Below are lattice parameter c, minimum optical phonon frequency and mean nearest-neighbour distance of 6 crystals with the hcp structure. None of the values is measured. They were computed in SIESTA 5.4.2 with revPBE.

```
crystal  c (Å)  min. optical phonon at Γ (cm⁻¹)  mean nearest-neighbour distance (Å)
Ir       4.464                           116.92                                 2.74
Ag       4.823                            72.11                                 2.95
Cu       4.225                           104.98                                 2.59
Ti       4.675                           128.91                                 2.90
Li       5.031                           136.80                                 3.08
Hf       5.088                            80.58                                 3.15
```

The highest minimum optical phonon frequency belongs to Li, at 136.80 cm⁻¹. The lowest belongs to Ag, at 72.11 cm⁻¹. The minimum optical phonon frequency and the lattice parameter c show no clear relation in this table.